The table lists the maximum atomic spin moment and maximum gap near the Fermi level of 13 titanium vacancies, calculated with PBEsol in Quantum ESPRESSO.

| crystal | crystal structure | defect | max. spin moment of an atom (μB) | max. gap near the Fermi level (eV) |
|---|---|---|---|---|
| SrTiO3 | cubic perovskite | Ti vacancy, cell of 34 atoms | 0.290 | 2.332 |
| Ba2SrTi3O9 | Amm2 | Ti vacancy (site 1 of 3), cell of 29 atoms | 0.375 | 2.409 |
| HfTi3O8 | Cmmm | Ti vacancy (site 1 of 2), cell of 23 atoms | 0.439 | 2.164 |
| BaTiO3 | P4mm | Ti vacancy, cell of 39 atoms | 0.458 | 2.177 |
| ZrTi3O8 | Cmmm | Ti vacancy (site 2 of 2), cell of 23 atoms | 0.471 | 2.133 |
| Mg2TiSiO6 | R3 | Ti vacancy, cell of 39 atoms | 0.472 | 2.563 |
| Ba2TiO4 | I4/mmm | Ti vacancy, cell of 34 atoms | 0.492 | 2.632 |
| BaSr2Ti3O9 | P-3m1 | Ti vacancy (site 1 of 2), cell of 29 atoms | 0.522 | 1.710 |
| TiCoAs | half-Heusler | Ti vacancy, cell of 23 atoms | 0.539 | 0.576 |
| TiO2 | Pbcn | Ti vacancy, cell of 23 atoms | 0.548 | 2.188 |
| LiTi2InO6 | R3 | Ti vacancy (site 1 of 2), cell of 39 atoms | 0.566 | 2.599 |
| HfTiO4 | P2_12_12 | Ti vacancy, cell of 23 atoms | 0.576 | 2.315 |
| TiSiO4 | F-43m | Ti vacancy, cell of 23 atoms | 0.617 | 2.853 |

The maximum gap near the Fermi level spans from 0.576 eV for the Ti vacancy in TiCoAs to 2.853 eV for the Ti vacancy in TiSiO4. No systematic trend connects the maximum atomic spin moment with the maximum gap near the Fermi level in the table.